### Crystals that contain tin: calculated mean nearest-neighbour distance, formation energy and band gap

The mean nearest-neighbour distance, formation energy and band gap given below for 10 crystals that contain tin were obtained from r2SCAN+rVV10 calculations performed with the unnamed plane-wave code. The mean atomic mass listed in the table is not a calculated quantity but follows directly from the chemical formula.

```json
[
  {"crystal": "Co3Mo3Si2GeSn", "structure": "Pm", "mean nearest-neighbour distance (Å)": 2.3330, "formation energy (eV/atom)": -0.02, "mean atomic mass (u)": 71, "band gap (eV)": 0.000},
  {"crystal": "VSnSe4", "structure": "P-3m1", "mean nearest-neighbour distance (Å)": 2.6121, "formation energy (eV/atom)": -0.58, "mean atomic mass (u)": 81, "band gap (eV)": 0.000},
  {"crystal": "MoSnSeS3", "structure": "Pm", "mean nearest-neighbour distance (Å)": 2.4668, "formation energy (eV/atom)": -0.44, "mean atomic mass (u)": 65, "band gap (eV)": 0.000},
  {"crystal": "Sn2Te", "structure": "Cmcm", "mean nearest-neighbour distance (Å)": 2.8018, "formation energy (eV/atom)": -0.05, "mean atomic mass (u)": 122, "band gap (eV)": 0.000},
  {"crystal": "SnBiBr", "structure": "P3m1", "mean nearest-neighbour distance (Å)": 3.0975, "formation energy (eV/atom)": -0.22, "mean atomic mass (u)": 136, "band gap (eV)": 0.000},
  {"crystal": "Sn3Se3S", "structure": "P2_1/m", "mean nearest-neighbour distance (Å)": 2.6594, "formation energy (eV/atom)": -0.46, "mean atomic mass (u)": 89, "band gap (eV)": 0.000},
  {"crystal": "Nb2SnS6", "structure": "P-3m1", "mean nearest-neighbour distance (Å)": 2.5056, "formation energy (eV/atom)": -1.01, "mean atomic mass (u)": 55, "band gap (eV)": 0.000},
  {"crystal": "Ni6Cu2PdSn3", "structure": "P-3m1", "mean nearest-neighbour distance (Å)": 2.5205, "formation energy (eV/atom)": -0.15, "mean atomic mass (u)": 78, "band gap (eV)": 0.000},
  {"crystal": "MnCdCu4Sn2S8", "structure": "Amm2", "mean nearest-neighbour distance (Å)": 2.3327, "formation energy (eV/atom)": -0.62, "mean atomic mass (u)": 57, "band gap (eV)": 0.242},
  {"crystal": "GeSnBi4Te8", "structure": "C2/m", "mean nearest-neighbour distance (Å)": 3.0446, "formation energy (eV/atom)": -0.23, "mean atomic mass (u)": 146, "band gap (eV)": 0.719}
]
```

The values of mean nearest-neighbour distance span the interval between 2.3327 Å, for MnCdCu4Sn2S8, and 3.0975 Å, for SnBiBr. As a rule, though not in every case, the mean atomic mass is higher for crystals whose mean nearest-neighbour distance is larger. A comparison of Nb2SnS6 and Co3Mo3Si2GeSn runs against this tendency. Nb2SnS6 has the larger mean nearest-neighbour distance of the two (2.5056 Å against 2.3330 Å), while its mean atomic mass (55 u) is lower than that of Co3Mo3Si2GeSn (71 u).